We calculated the mean nearest-neighbour distance and surface energy of 8 films that contain potassium with MACE-MPA-0, using MACE. The results are collected in the table.

| crystal | crystal structure | film | mean nearest-neighbour distance (Å) | surface energy (J/m²) |
|---|---|---|---|---|
| K2Ge2Pb2O7(10-10) | P-3 | 10.0 Å | 1.98 | 0.54 |
| KLaTi2O6(100) | I-42m | 8.2 Å | 2.01 | 0.79 |
| KNdO2(11-20) | R-3m | 3.6 Å | 2.29 | 0.76 |
| KNbS2(11-20) | P6_3/mmc | 3.4 Å | 2.61 | 0.67 |
| KSbS2(001) | C2/c | 5.9 Å | 2.62 | 0.11 |
| CsKSnCl6(110) | F-43m | 3.7 Å | 2.68 | 0.11 |
| KMgSb(10-10) | P6_3mc | 8.3 Å | 3.01 | 0.34 |
| KI(001) | rock salt | 14.4 Å | 3.57 | 0.09 |

The surface energy and the mean nearest-neighbour distance mostly moved in opposite directions: where the surface energy was higher, the mean nearest-neighbour distance was usually smaller. An exception to this was found in KNdO2(11-20) compared with K2Ge2Pb2O7(10-10): 0.76 J/m² against 0.54 J/m² for the surface energy, which is higher for KNdO2(11-20), but 2.29 Å against 1.98 Å for the mean nearest-neighbour distance, which is larger for KNdO2(11-20). Of the crystals in the table, KLaTi2O6(100) had the highest surface energy (0.79 J/m²) and KI(001) the lowest surface energy (0.09 J/m²).